Crystals of space group P4mm: calculated formation energy and maximum zone-centre phonon frequency without LO shift

For 20 crystals of space group P4mm, the formation energy and maximum zone-centre phonon frequency without LO shift were calculated with PBEsol using VASP 6.6.1, and the values are given below.

| crystal | formation energy (eV/atom) | max. phonon at Γ, no LO shift (cm⁻¹) |
|---|---|---|
| Ca2ZrTiO6 | -3.26 | 821.77 |
| BaCaTi2O6 | -3.22 | 804.66 |
| MgTiO3 | -2.83 | 808.53 |
| SrTaNO2 | -2.47 | 707.27 |
| ScBiO3 | -2.37 | 606.20 |
| BaHfS3 | -1.88 | 346.44 |
| WSO6 | -1.39 | 1226.72 |
| YScGa2N4 | -1.00 | 767.59 |
| Al3NiRhRu | -0.83 | 397.01 |
| BaPd2SbP | -0.75 | 281.64 |
| Cs2Mg2SbP | -0.60 | 288.92 |
| Na2Mg2SbP | -0.53 | 316.62 |
| CoNiSiGe | -0.38 | 374.40 |
| TiCr2WC2 | -0.34 | 729.53 |
| Na2Zn2SiSe | -0.33 | 299.30 |
| KNaAl2Ge2 | -0.19 | 320.54 |
| TaAl3Cu2 | -0.10 | 304.35 |
| CuPtIrRu | -0.04 | 256.24 |
| NbRu2Mo | 0.07 | 214.28 |
| ZnAlIn | 0.14 | 271.93 |

For ZnAlIn a formation energy of 0.14 eV/atom was obtained, the highest in the set, and for Ca2ZrTiO6 one of -3.26 eV/atom, the lowest. A tendency is seen for the maximum zone-centre phonon frequency without LO shift to fall as the formation energy rises: a higher formation energy mostly goes with a lower maximum zone-centre phonon frequency without LO shift. An exception is found in TiCr2WC2 and BaHfS3: the formation energy of TiCr2WC2 is higher (-0.34 eV/atom against -1.88 eV/atom), yet its maximum zone-centre phonon frequency without LO shift is higher (729.53 cm⁻¹ against 346.44 cm⁻¹).